# Crystals that contain indium compared by volume per atom, maximum atomic spin moment and formation energy

This table gives the volume per atom, maximum atomic spin moment and formation energy of 8 crystals that contain indium. The figures were calculated, using PBE within VASP. The mean atomic mass is simply read off from the formula of each crystal, not obtained from the calculations.

| crystal | structure | volume per atom (Å³) | mean atomic mass (u) | max. spin moment of an atom (μB) | formation energy (eV/atom) |
|---|---|---|---|---|---|
| MnInPt | P6_3/mmc | 17.53 | 122 | 3.8 | -0.235 |
| In12Fe5Co2 | P-1 | 18.87 | 93 | 2.4 | 0.161 |
| In3Fe20C6 | Fm-3m | 10.59 | 53 | 2.3 | 0.113 |
| Mn3InN | Pm-3m | 11.66 | 59 | 1.2 | -0.134 |
| V3Ga2In | Pbcm | 15.63 | 68 | 1.1 | 0.038 |
| Y2In8Ni | P4/mmm | 23.60 | 105 | 0.0 | -0.347 |
| Al5InFeAg3 | P3m1 | 17.70 | 63 | 0.0 | -0.004 |
| BaIn2Co4Ge4 | I-42m | 17.65 | 81 | 0.0 | -0.256 |

The volume per atom ranges from 10.59 Å³ for In3Fe20C6 up to 23.60 Å³ for Y2In8Ni. The volume per atom and the mean atomic mass tend to rise together: a larger volume per atom mostly goes with a higher mean atomic mass. The trend does not hold for In12Fe5Co2 and MnInPt. Although the volume per atom of In12Fe5Co2 is larger (18.87 Å³ against 17.53 Å³), its mean atomic mass of 93 u is lower than the 122 u of MnInPt. Although MnInPt and BaIn2Co4Ge4 are almost matched in volume per atom (17.53 Å³ versus 17.65 Å³), they are well apart in mean atomic mass (122 u versus 81 u).